### Density and volume per atom of selected crystals of space group P4/mbm

Using VASP at the PBE level, the density and volume per atom were obtained for 16 crystals of space group P4/mbm. They are listed below.

\begin{tabular}{lrr}
\hline
crystal & density (g/cm³) & volume per atom (Å³) \\
\hline
Bi & 9 & 38.04 \\
K3F2 & 2 & 31.49 \\
Zr2Cl & 5 & 26.33 \\
Na3Cl2 & 2 & 26.07 \\
Si3Br2 & 3 & 24.36 \\
Hf2SnTe2 & 10 & 24.35 \\
KTaS3 & 5 & 22.71 \\
As & 6 & 22.12 \\
K2ZrO2 & 3 & 19.65 \\
Cd3O & 8 & 18.33 \\
B2Bi & 7 & 17.79 \\
Zr3S2 & 6 & 17.77 \\
Nb2SiO2 & 7 & 11.70 \\
LiAlH3 & 1 & 9.77 \\
CuH2 & 4 & 9.51 \\
Li2ZnO2 & 4 & 9.24 \\
\hline
\end{tabular}

Of all the entries, Bi has the largest volume per atom, at 38.04 Å³. The smallest is that of Li2ZnO2, at 9.24 Å³. The volume per atom does not follow the density in any evident way in these data. To obtain the density, divide the mean atomic mass (in u) by the volume per atom (in Å³) and multiply by 1.6605 to convert to g/cm³. Averaged over the 4 crystals that contain oxygen, the volume per atom is 14.73 Å³, against 22.53 Å³ for the rest.